**Table of formation energy, Fermi velocity and density for crystals of three elements**

Here 15 crystals of three elements are listed with formation energy, Fermi velocity and density. These values were calculated in the unnamed code with r2SCAN+SOC. The column of mean atomic mass needs no calculation. The formula fixes it.

| crystal | structure | formation energy (eV/atom) | mean Fermi velocity (×10⁵ m/s) | density (g/cm³) | mean atomic mass (u) |
|---|---|---|---|---|---|
| Hf2NbN | Cmmm | -0.8651 | 3.87 | 11.8 | 116.0 |
| MgAuSn | half-Heusler | -0.4972 | 9.81 | 8.5 | 113.3 |
| La2CuPd | P4/mmm | -0.4382 | 4.40 | 7.6 | 111.9 |
| Ta2GeC | P3m1 | 0.1403 | 4.14 | 10.9 | 111.6 |
| ScCd2Ru | Heusler | -0.0259 | 3.33 | 8.5 | 92.7 |
| TaAl2Ru | I-4m2 | -0.3854 | 4.66 | 9.2 | 84.0 |
| TaAlCu2 | P4/mmm | -0.1243 | 6.37 | 10.1 | 83.8 |
| TiWC | P3m1 | -0.5500 | 2.27 | 10.8 | 81.2 |
| Al2CuIr | P4/mmm | -0.6200 | 6.97 | 9.8 | 77.4 |
| HfTiN2 | R-3m | -1.8918 | 6.42 | 10.0 | 63.6 |
| SrAlGe | P-6m2 | -0.5606 | 6.17 | 4.1 | 62.4 |
| TiNbC | P3m1 | -0.6696 | 2.71 | 6.2 | 50.9 |
| MoGeC2 | R3m | 0.5411 | 3.24 | 6.4 | 48.2 |
| Ti2AlCu | P3m1 | -0.0956 | 2.90 | 5.0 | 46.6 |
| Si2GeC | P3m1 | 0.3472 | 4.59 | 3.8 | 35.2 |

- In most pairs of crystals, the one with the higher density also has the higher mean atomic mass.
- Compare TiWC with MgAuSn. The density of TiWC is higher: 10.8 g/cm³ against 8.5 g/cm³. The mean atomic mass of TiWC is lower: 81.2 u against 113.3 u.
- MgAuSn has the heavier atoms of the two. It is still the less dense one. Its atoms take up more room, at 22.08 Å³ per atom against 12.49 Å³ for TiWC. Density is the mean atomic mass divided by the volume per atom, so this explains the difference.
- The density ranges from 3.8 g/cm³ for Si2GeC to 11.8 g/cm³ for Hf2NbN.